**Table of crystals of space group P3m1 with volume per atom, density of states near the Fermi level and Fermi velocity**

Here are 8 crystals of space group P3m1 with their volume per atom, density of states near the Fermi level and Fermi velocity. These values come from WC calculations run in SIESTA 5.4.2.

| crystal | volume per atom (Å³) | DOS within 0.2 eV of the Fermi level (states/eV per atom) | mean Fermi velocity (×10⁵ m/s) |
|---|---|---|---|
| NbWC | 13.095 | 0.36 | 6.32 |
| NiAuSnSb | 19.716 | 0.44 | 7.13 |
| InNiAuSn | 19.253 | 0.52 | 7.39 |
| TaWN | 12.745 | 0.57 | 6.42 |
| InAuPdSb | 21.455 | 0.35 | 8.44 |
| HfMoCN | 10.836 | 0.36 | 3.95 |
| VWN2 | 11.172 | 0.85 | 1.93 |
| TaNbC | 13.764 | 0.30 | 3.44 |

The largest volume per atom in the table belongs to InAuPdSb (21.455 Å³). The smallest belongs to HfMoCN (10.836 Å³). As a rough rule, crystals with a larger volume per atom here also tend to have a higher Fermi velocity, though not in every case.

Compare TaNbC with TaWN. Although TaNbC has the larger volume per atom, 13.764 Å³ against 12.745 Å³, its Fermi velocity of 3.44 ×10⁵ m/s is lower than that of TaWN, 6.42 ×10⁵ m/s. Among the 3 crystals that contain gold, the mean volume per atom is 20.141 Å³. The remaining crystals give 12.322 Å³.